Change in volume per atom and distance to the site's neighbours of point defects in crystals that contain antimony

The table lists the change in volume per atom and distance to the site's neighbours of 10 point defects in crystals that contain antimony, calculated with PBEsol in VASP 6.6.1.

| crystal | crystal structure | defect | change in volume (%) | mean distance to neighbours (Å) |
|---|---|---|---|---|
| AlIn2SbAs2 | P3m1 | Si-doped, −1.6% biaxial strain in the (0001) plane, cell of 24 atoms | -0.68 | 2.5509 |
| GaInSbAs | Pmm2 | Al-doped, cell of 32 atoms | 0.22 | 2.5860 |
| AlGa2Sb2As | Cmc2_1 | 25% Te | 1.35 | 2.7387 |
| AlSb | zinc blende | Ga-doped, cell of 54 atoms | -0.09 | 2.6572 |
| B3Sb2P | P3m1 | Te-doped, +1% biaxial strain in the (0001) plane, cell of 24 atoms | -0.42 | 2.2598 |
| Al7GaSb4As4 | Cm | 25% Sn | -0.01 | 2.6589 |
| Al2SbAs | Pmn2_1 | Se-doped, cell of 32 atoms | 0.20 | 2.5732 |
| Ga2In4Sb3P3 | P3m1 | 16.7% Ti | -0.08 | 2.5042 |
| In3Sb2As | P3m1 | 16.7% Pb | 3.39 | 2.8218 |
| Ga5Sb2AsP2 | R3m | 6.67% Zn | -0.82 | 2.5037 |

On the whole, the change in volume per atom is larger where the distance to the site's neighbours is larger. Against this tendency, Ga-doped AlSb has a larger distance to the site's neighbours than Se-doped Al2SbAs (2.6572 Å against 2.5732 Å) and still a smaller change in volume per atom (-0.09 % against 0.20 %). Looking at the distance to the site's neighbours column, the largest value belongs to In3Sb2As with 16.7% Pb (2.8218 Å) and the smallest to Te-doped B3Sb2P (2.2598 Å).